# Computed density of states near the Fermi level and work function for films with (110) faces

Below are the density of states near the Fermi level and work function of 9 films with (110) faces, obtained from optB88-vdW calculations in CP2K. The crystal structures had been relaxed beforehand with PBEsol.

| crystal | crystal structure | film | DOS within 0.2 eV of the Fermi level (states/eV per atom) | work function (eV) |
|---|---|---|---|---|
| ZrHfN2(110) | P4/mmm | 9.0 Å | 0.4 | 2.43 |
| LaYSe2(110) | – | 8 Å, Y at the surface | 0.6 | 3.29 |
| NaAuPb(110) | Fmmm | 9.8 Å | 0.3 | 3.47 |
| In2Te(110) | C2/m | 12.4 Å | 0.4 | 4.33 |
| WMoSi4(110) | P4/mmm | 9.0 Å | 0.4 | 4.45 |
| W2MoSi6(110) | I4/mmm | 4.5 Å | 0.7 | 4.61 |
| TiSiGe(110) | F222 | 6.3 Å | 0.5 | 4.71 |
| Pd(110) | fcc | 11.0 Å | 2.2 | 5.04 |
| Ta(110) | bcc | 18.5 Å | 1.3 | 5.10 |

Pd(110) has the highest density of states near the Fermi level in the table, at 2.2 states/eV per atom, and NaAuPb(110) the lowest, at 0.3 states/eV per atom. Ordered by density of states near the Fermi level, the crystals fall roughly into the same order of work function. One departure from this trend concerns LaYSe2(110) and WMoSi4(110). Although the density of states near the Fermi level of LaYSe2(110) is higher (0.6 states/eV per atom versus 0.4 states/eV per atom), its work function is smaller (3.29 eV versus 4.45 eV).